## Minimum direct gap and mean nearest-neighbour distance for crystals of space group P4/mmm

This memo covers 14 crystals of space group P4/mmm. Their minimum direct gap and mean nearest-neighbour distance were calculated with VASP 6.6.1 using r2SCAN, and the results are tabulated below. Unlike the other columns, the mean atomic mass is fixed by the formula and not calculated.

```
crystal     minimum direct gap (eV)  mean atomic mass (u)  mean nearest-neighbour distance (Å)
CaTiSO2                        1.62                    30                                 2.20
Ca2SO                          2.75                    32                                 2.67
LiAlSn2O6                      1.02                    37                                 2.12
Sr2NbAlO6                      1.44                    39                                 2.08
ScAl2BiO6                      2.83                    40                                 1.99
NaHf2AlO6                      0.83                    50                                 2.14
CaZr2PbO6                      3.38                    53                                 2.23
La2ScInO6                      3.18                    53                                 2.20
Sr3Hf2TiO9                     2.62                    54                                 2.16
Ti3SnPb2O9                     1.62                    55                                 2.13
Ce3HfO8                        2.16                    61                                 2.29
Na2IBr                         4.64                    63                                 3.09
CsPbICl2                       1.90                   108                                 3.15
NaLaBiI                        0.25                   124                                 3.28
```

The minimum direct gap and the mean nearest-neighbour distance do not appear to be related in any consistent way here.